# Films with (11-20) faces: minimum direct gap, mean nearest-neighbour distance and electron affinity

For 12 films with (11-20) faces, the minimum direct gap, mean nearest-neighbour distance and electron affinity were calculated with LDA. The calculations were run in GPAW, and the results are collected in the table below.

<table>
<tr><th>crystal</th><th>crystal structure</th><th>film</th><th>minimum direct gap (eV)</th><th>mean nearest-neighbour distance (Å)</th><th>electron affinity (eV)</th></tr>
<tr><td>Zn2SeS(11-20)</td><td>P3m1</td><td>3.8 Å</td><td>2.76</td><td>2.256</td><td>3.4</td></tr>
<tr><td>Pb3SeS2(11-20)</td><td>P-3m1</td><td>8.4 Å</td><td>1.11</td><td>2.720</td><td>3.7</td></tr>
<tr><td>InAgAsI(11-20)</td><td>R3m</td><td>4.3 Å</td><td>1.83</td><td>2.544</td><td>3.8</td></tr>
<tr><td>In2SbAs(11-20)</td><td>R3m</td><td>4.4 Å</td><td>1.49</td><td>2.613</td><td>3.9</td></tr>
<tr><td>CdHgTeS(11-20)</td><td>P3m1</td><td>4.3 Å</td><td>1.81</td><td>2.490</td><td>3.9</td></tr>
<tr><td>Al2GaAsP2(11-20)</td><td>P3m1</td><td>3.9 Å</td><td>2.06</td><td>2.304</td><td>4.0</td></tr>
<tr><td>Ga2GeTe(11-20)</td><td>R3m</td><td>4.2 Å</td><td>1.11</td><td>2.468</td><td>4.1</td></tr>
<tr><td>AlGaSbAs(11-20)</td><td>P3m1</td><td>8.3 Å</td><td>1.38</td><td>2.461</td><td>4.2</td></tr>
<tr><td>GeSn2C(11-20)</td><td>R3m</td><td>3.9 Å</td><td>0.60</td><td>2.190</td><td>4.3</td></tr>
<tr><td>Ge3C(11-20)</td><td>P3m1</td><td>7.2 Å</td><td>0.52</td><td>2.107</td><td>4.4</td></tr>
<tr><td>Hg2TeS(11-20)</td><td>R3m</td><td>8.7 Å</td><td>0.64</td><td>2.540</td><td>4.7</td></tr>
<tr><td>GaAlAs2(11-20)</td><td>R3m</td><td>6.0 Å</td><td>0.39</td><td>2.429</td><td>5.2</td></tr>
</table>

The minimum direct gap and the electron affinity tend to move in opposite directions. Al2GaAsP2(11-20) and Pb3SeS2(11-20) run against this tendency. Al2GaAsP2(11-20) has the larger minimum direct gap (2.06 eV against 1.11 eV), yet its electron affinity is larger (4.0 eV against 3.7 eV). The minimum direct gap ranges from 0.39 eV for GaAlAs2(11-20) to 2.76 eV for Zn2SeS(11-20).